Point defects in crystals that contain silicon compared by maximum atomic spin moment and gap between filled and empty levels

Here 11 point defects in crystals that contain silicon are set side by side by their maximum atomic spin moment and gap between filled and empty levels. Every value was computed with PBE+D3(BJ) using CP2K. The structures themselves were not optimized in this step but had already been relaxed with PBEsol.

\begin{tabular}{lrrrr}
\hline
crystal & crystal structure & defect & max. spin moment of an atom (μB) & gap between filled and empty levels (eV) \\
\hline
Si3N4 & P6\_3/m & 3.12\% C & 0.8 & 1.21 \\
SiO2 & P3\_121 & N-doped, cell of 27 atoms & 0.9 & 1.13 \\
Si2GeO6 & C2 & H interstitial, cell of 37 atoms & 0.8 & 0.88 \\
SiGeO4 & Pc & H interstitial, cell of 25 atoms & 0.7 & 0.79 \\
Si3GeO8 & C2 & Si vacancy (site 2 of 2), cell of 47 atoms & 0.9 & 0.69 \\
Si2GeN4 & Cc & N interstitial, cell of 29 atoms & 0.5 & 0.66 \\
BaSi6N8 & Imm2 & 12.5\% C & 0.8 & 0.46 \\
Si4SeN4O & Cm & N vacancy (site 2 of 2), cell of 29 atoms & 0.4 & 0.03 \\
Si5GeN8 & I-4 & Ga-doped, cell of 28 atoms & 0.1 & 0.00 \\
Cs2SiAs2 & Ibam & 25\% Sn & 0.7 & 0.00 \\
SiGeSn2O8 & Cmm2 & Sn vacancy (site 1 of 2), cell of 23 atoms & 0.6 & 0.00 \\
\hline
\end{tabular}

Among the 5 entries that contain nitrogen, the mean maximum atomic spin moment is 0.5 μB, while for the others it is 0.8 μB. Broadly speaking, a larger maximum atomic spin moment goes hand in hand with a larger gap between filled and empty levels in this table. The Si vacancy in Si3GeO8 and Si3N4 with 3.12% C go against the tendency: the Si vacancy in Si3GeO8 has the larger maximum atomic spin moment of the two (0.9 μB against 0.8 μB), while its gap between filled and empty levels is smaller (0.69 eV against 1.21 eV).